## Table of formation energies for crystals of space group Cmmm

The formation energies of 17 crystals of space group Cmmm were obtained from PBEsol calculations run in Quantum ESPRESSO, and the results are tabulated here. The mean atomic mass was taken from the formula and was not calculated.

| crystal | mean atomic mass (u) | formation energy (eV/atom) |
|---|---|---|
| AlIn | 70.9 | 0.1936 |
| AgPt3 | 173.3 | -0.0079 |
| TaW | 182.4 | -0.0657 |
| MnIr5 | 169.3 | -0.1042 |
| W2MoS8O | 61.3 | -0.1144 |
| YVAl6 | 37.7 | -0.2534 |
| Cd2PbS3 | 88.0 | -0.2881 |
| TaNb2P3 | 76.6 | -0.6540 |
| FeCuCl4 | 43.5 | -0.6840 |
| LaSn2 | 125.4 | -0.7400 |
| YNiSi3 | 46.4 | -0.7723 |
| CrPbO4 | 53.9 | -1.3326 |
| Y3AlN4 | 43.7 | -1.5353 |
| VCr2O6 | 27.9 | -2.1567 |
| TaMoO4 | 56.8 | -2.3020 |
| MgCoF4 | 26.5 | -2.6137 |
| BaSrZr2O6 | 50.3 | -3.3563 |

The calculated formation energy was highest for AlIn (0.1936 eV/atom) and lowest for BaSrZr2O6 (-3.3563 eV/atom). In most cases, a higher formation energy went with a higher mean atomic mass.

The tendency did not hold for YVAl6 and TaMoO4. YVAl6 had a formation energy of -0.2534 eV/atom and a mean atomic mass of 37.7 u, while TaMoO4 had -2.3020 eV/atom and 56.8 u, so the higher formation energy came with the lower mean atomic mass. Of the crystals in the table, 5 contain oxygen. Their formation energy averaged -1.8524 eV/atom, whereas the others averaged -0.6271 eV/atom.